Calculations with vdW-DF-C09, performed in SIESTA 5.4.2, provide the density of states near the Fermi level and density of the 8 crystals of three elements gathered in the following table. The mean atomic mass is not a result of the calculations but follows directly from the chemical formula.

| crystal | DOS within 0.2 eV of the Fermi level (states/eV per atom) | mean atomic mass (u) | density (g/cm³) |
|---|---|---|---|
| SnTeSe (P6_3mc) | 0.62 | 108.43 | 6.361 |
| NbSO (Cmmm) | 0.53 | 46.99 | 5.111 |
| TiAlCu6 (Pmm2) | 0.45 | 57.02 | 7.762 |
| TaSnSe4 (P2/m) | 0.45 | 102.59 | 6.931 |
| GaSbI (P-3m1) | 0.39 | 106.13 | 5.989 |
| ZrHfN2 (P-6m2) | 0.26 | 74.43 | 10.549 |
| ZrHfN2 (Pmmn) | 0.23 | 74.43 | 10.548 |
| Hf5C2N3 (R-3m) | 0.22 | 95.85 | 13.457 |

The density of states near the Fermi level ranges from 0.22 states/eV per atom for Hf5C2N3 to 0.62 states/eV per atom for SnTeSe. Crystals with a higher density of states near the Fermi level tend to have a lower density. An example of an exception is provided by TiAlCu6 and GaSbI. The density of states near the Fermi level is higher for TiAlCu6 (0.45 states/eV per atom) than for GaSbI (0.39 states/eV per atom), but the density is higher for TiAlCu6, at 7.762 g/cm³ against 5.989 g/cm³. The mean density of states near the Fermi level is 0.24 states/eV per atom among the 3 crystals that contain nitrogen and 0.49 states/eV per atom among the remaining ones.